Calculated band gap, bulk modulus and density for crystals that contain sulfur

This entry covers 9 crystals that contain sulfur. Their band gap, bulk modulus and density come from optB88-vdW calculations run in SIESTA.

| crystal | structure | band gap (eV) | bulk modulus (GPa) | density (g/cm³) |
|---|---|---|---|---|
| Te5S3 | Pm-3m | 0.000 | 59 | 5.529 |
| TeS3 | Im-3m | 0.000 | 74 | 4.275 |
| GeSeS | P2/m | 0.000 | 40 | 4.615 |
| SnSO | P2_13 | 0.000 | 89 | 5.493 |
| TiS3 | P2_1/m | 0.300 | 46 | 3.189 |
| PtS2 | CdI2 type | 0.380 | 49 | 7.530 |
| HfSeS | P-3m1 | 0.450 | 37 | 6.619 |
| PtSnS4 | C2/m | 0.591 | 40 | 5.628 |
| VCu3SeS3 | R3m | 0.947 | 45 | 4.273 |

The bulk modulus and the density vary largely independently of each other across the table. PtS2 has the highest density in the table, at 7.530 g/cm³, and TiS3 the lowest, at 3.189 g/cm³.